## Calculated density and mean nearest-neighbour distance of crystals that contain bismuth

Calculations with SIESTA 5.4.2 at the revPBE level yielded the density and mean nearest-neighbour distance reported below for 10 crystals that contain bismuth. Unlike the other columns, the mean atomic mass was obtained from the formula rather than from the calculations. The volumes obtained with revPBE usually exceed measured values slightly, and the densities are correspondingly slightly too low.

| crystal | structure | density (g/cm³) | mean nearest-neighbour distance (Å) | mean atomic mass (u) |
|---|---|---|---|---|
| NaBiS2 | R-3m | 4.811 | 2.917 | 74 |
| MgGeBiP | R3m | 5.061 | 2.644 | 84 |
| Ca2NbBiO6 | P4/mmm | 5.096 | 2.250 | 48 |
| AgBiS2 | R-3m | 6.727 | 2.855 | 95 |
| RbBi2 | cubic Laves | 6.916 | 3.697 | 168 |
| LaBi | NiAs type | 7.369 | 3.401 | 174 |
| BiFeO3 | Pnma | 8.257 | 2.110 | 63 |
| LaBi | CsCl type | 8.335 | 3.557 | 174 |
| AlRuBi2O6 | P4/mmm | 8.810 | 2.091 | 64 |
| Ni5CuBi2 | Amm2 | 10.478 | 2.573 | 97 |

Across the table, the mean atomic mass generally follows the mean nearest-neighbour distance: where the mean nearest-neighbour distance is larger, the mean atomic mass is usually higher too. This trend does not hold for every pair, however. Of NaBiS2 and Ni5CuBi2, NaBiS2 has the larger mean nearest-neighbour distance (2.917 Å against 2.573 Å), yet its mean atomic mass (74 u) is lower than that of Ni5CuBi2 (97 u). A further exception concerns Ca2NbBiO6 and AlRuBi2O6: although Ca2NbBiO6 has the larger mean nearest-neighbour distance (2.250 Å against 2.091 Å), its mean atomic mass of 48 u is lower than the 64 u found for AlRuBi2O6. The largest mean nearest-neighbour distance in the table is found for RbBi2, at 3.697 Å, and the smallest for AlRuBi2O6, at 2.091 Å.